The table lists the transverse speed of sound, refractive index and shear modulus of 20 crystals of space group C2, calculated with PBEsol in VASP 6.6.1.

| crystal | transverse speed of sound (km/s) | long-wavelength refractive index | shear modulus (GPa) |
|---|---|---|---|
| MgZn2Cd3S6 | 2.3 | 2.410 | 21.5 |
| Na3LiAl4O8 | 3.9 | 1.631 | 39.9 |
| Rb2NaTi2AgO6 | 1.8 | 2.002 | 14.9 |
| CsRb3O4 | 1.5 | 1.708 | 9.2 |
| Li2Ga2TeSe3 | 1.9 | 2.547 | 15.9 |
| Ga3AsP2O12 | 2.6 | 1.694 | 24.4 |
| Ga3As2PO12 | 2.4 | 1.737 | 22.4 |
| Li2Ga2TeO3 | 1.8 | 2.088 | 13.5 |
| Si3Ge3N8 | 5.1 | 2.279 | 122.1 |
| V2ZnCdO7 | 2.3 | 2.246 | 23.9 |
| GeC3O8 | 4.6 | 1.832 | 77.2 |
| Si3Ge2SnN8 | 4.5 | 2.327 | 101.5 |
| Mg3Zn2CdS6 | 2.6 | 2.243 | 21.8 |
| BPS2O2 | 4.1 | 2.087 | 43.0 |
| Al2Au2SeS3 | 1.8 | 2.841 | 19.0 |
| B3AsO6 | 3.4 | 1.796 | 35.3 |
| YScSi2O7 | 4.1 | 1.860 | 64.0 |
| Si2GeSnO8 | 2.5 | 1.647 | 21.5 |
| MgZn3Si4O12 | 3.7 | 1.779 | 55.1 |
| Al2Ag2SeS3 | 2.1 | 2.531 | 19.7 |

Across this table, transverse speed of sound and refractive index vary without a clear connection. The highest refractive index belongs to Al2Au2SeS3, at 2.841, and the lowest refractive index to Na3LiAl4O8, at 1.631.

Some of these crystals exist only on paper, and calculations like these do not show which can be made.